### Change in volume per atom, distance to the site's neighbours and maximum gap near the Fermi level in a set of point defects in crystals that contain arsenic

To get a feel for how such data can be read, we start from a table of 11 point defects in crystals that contain arsenic. Their change in volume per atom, distance to the site's neighbours and maximum gap near the Fermi level were calculated with r2SCAN in VASP.

```
crystal	crystal structure	defect	change in volume (%)	mean distance to neighbours (Å)	max. gap near the Fermi level (eV)
B4SbAs3	Cm	8.33% Si	-0.529	2.040	0.885
In4AsP3	P-43m	N-doped, cell of 32 atoms	-3.653	2.236	0.486
ZnGeAs2	I-42d	12.5% Cu	-0.789	2.365	0.546
Ga3In2As4P	R3m	Si-doped, cell of 30 atoms	0.476	2.433	0.239
Al2AsP	P3m1	Se-doped, cell of 48 atoms	0.213	2.540	1.326
Ga3As2P	Cm	16.7% Cd	3.439	2.571	0.773
AlIn4As3P2	R3m	25% Cd	-0.510	2.581	0.406
Al3AsP2	P3m1	Sn-doped, cell of 54 atoms	1.464	2.591	0.997
Al4GaAs5	Cm	25% Cd	3.951	2.633	1.411
Sb3AsSe3	R3m	Sn-doped, cell of 28 atoms	-1.084	2.634	1.448
Al4As3P	Pmm2	Te-doped, cell of 32 atoms	1.216	2.708	1.655
```

Of all the crystals listed, Te-doped Al4As3P has the largest maximum gap near the Fermi level (1.655 eV) and Si-doped Ga3In2As4P the smallest (0.239 eV). There is a clear trend between the distance to the site's neighbours and the maximum gap near the Fermi level. On the whole, the crystals with a larger distance to the site's neighbours also show a larger maximum gap near the Fermi level. The comparison of AlIn4As3P2 with 25% Cd with B4SbAs3 with 8.33% Si goes against the trend. Although AlIn4As3P2 with 25% Cd has the larger distance to the site's neighbours of the two, 2.581 Å rather than 2.040 Å, its maximum gap near the Fermi level is smaller: 0.406 eV against 0.885 eV.